Given below are band gap and mean nearest-neighbour distance of 8 crystals of 5 elements, as calculated with PBE using the unnamed code. The mean atomic mass is not a calculated result. It follows from the formula.

```
crystal          structure  mean atomic mass (u)  band gap (eV)  mean nearest-neighbour distance (Å)
YNbBe2SiGe           P-3m1                  50.1          0.000                                 2.39
TaCr2MoCN3            P3m1                  54.4          0.000                                 2.08
BaSrHfNbO6           F-43m                  59.2          0.000                                 2.22
VMnCrAlO6               R3                  28.1          0.000                                 1.93
SrCa3LiGaAs4            Cm                  58.4          0.156                                 2.70
LaMnFeIr2As12          P-1                  90.2          0.382                                 2.44
Li4Nb3Mn3Te2O16         Cm                  35.1          0.542                                 1.96
BaSrHfTiO6          P4/nmm                  54.7          1.816                                 2.17
```

No consistent trend links the band gap to the mean atomic mass across these crystals.